**Distance to the site's neighbours and change in volume per atom for a set of point defects in crystals that contain indium**

Calculations with PET-OMat-S in UPET were carried out for 19 point defects in crystals that contain indium, and the resulting distance to the site's neighbours and change in volume per atom are collected in the table.

```
crystal     crystal structure                                                                defect  mean distance to neighbours (Å)  change in volume (%)
In2Ge2O7                 C2/m                                             N-doped, cell of 33 atoms                            1.835                 0.561
Al2GaInO6               P-3m1                                            Ti-doped, cell of 40 atoms                            1.921                 1.306
ScIn3N4                    Pm                                            Hf-doped, cell of 32 atoms                            2.078                 0.284
Sc2InN3                  P3m1                                                               8.33% O                            2.162                −0.252
Y3Al2InN6                P31m                                                               16.7% O                            2.212                −0.237
AlInO3                    R32                                            Zn-doped, cell of 40 atoms                            2.267                −0.645
In2CdS4                  Ama2                                            Ge-doped, cell of 28 atoms                            2.309                −1.560
In3AsP2                    Cm                                                              5.56% Ru                            2.337                −1.663
Y3InN4                 I4/mmm                                            Sn-doped, cell of 32 atoms                            2.400                 0.163
In2S3                    R-3c                                            Ir-doped, cell of 30 atoms                            2.412                −2.571
AlGaInSb3                Imm2                                                              6.67% Ge                            2.572                −1.519
In6AsP5                  C222                                                                10% Ge                            2.622                 1.308
Ga3In3As5P               Pmm2                                            Sn-doped, cell of 24 atoms                            2.631                 0.833
In2AsN                  P-4m2                                            Ge-doped, cell of 32 atoms                            2.649                 0.123
GaIn3P4                  Amm2  Pb-doped, −0.75% biaxial strain in the (001) plane, cell of 32 atoms                            2.680                 1.542
InP               zinc blende                                             Y-doped, cell of 32 atoms                            2.697                 1.155
InSb              zinc blende                                                              6.25% Hg                            2.834                −0.366
CaIn2                P6_3/mmc                                                              8.33% Ag                            3.213                −1.727
In                        bcc                                            Bi-doped, cell of 32 atoms                            3.375                 1.121
```

In this set of crystals, change in volume per atom and distance to the site's neighbours do not appear to be related in any clear way. A pair with nearly identical change in volume per atom is Ti-doped Al2GaInO6 and In6AsP5 with 10% Ge, at 1.306 % and 1.308 %. Their values of distance to the site's neighbours, 1.921 Å and 2.622 Å, are quite different.